Calculations with PBEsol in Quantum ESPRESSO 7.5 give the band gap and mean nearest-neighbour distance of the 7 films with (100) faces that contain phosphorus listed in the table below.

| crystal | crystal structure | film | band gap (eV) | mean nearest-neighbour distance (Å) |
|---|---|---|---|---|
| LiZnPS4(100) | I-4 | 8.6 Å | 2.614 | 2.1193 |
| Ga3AsP2(100) | I-4m2 | 3.9 Å | 1.683 | 2.3053 |
| Ca2GePbB2P2(100) | – | 8 Å, Pb at the surface | 0.000 | 2.2140 |
| Nb2SbAsP2(100) | – | 8 Å, Sb at the surface | 0.000 | 2.4738 |
| MoP2(100) | C2/m | 7.4 Å | 0.000 | 2.3996 |
| NbAsP(100) | – | 8 Å, As at the surface | 0.000 | 2.4231 |
| WP(100) | Pnma | 8.5 Å | 0.000 | 2.4323 |

The largest mean nearest-neighbour distance in the table belongs to Nb2SbAsP2(100) (2.4738 Å), the smallest to LiZnPS4(100) (2.1193 Å). A larger band gap mostly goes together with a smaller mean nearest-neighbour distance in this table, although some crystals depart from this. Ga3AsP2(100) is an exception: its band gap is larger than that of Ca2GePbB2P2(100) (1.683 eV against 0.000 eV), yet its mean nearest-neighbour distance is larger, 2.3053 Å against 2.2140 Å.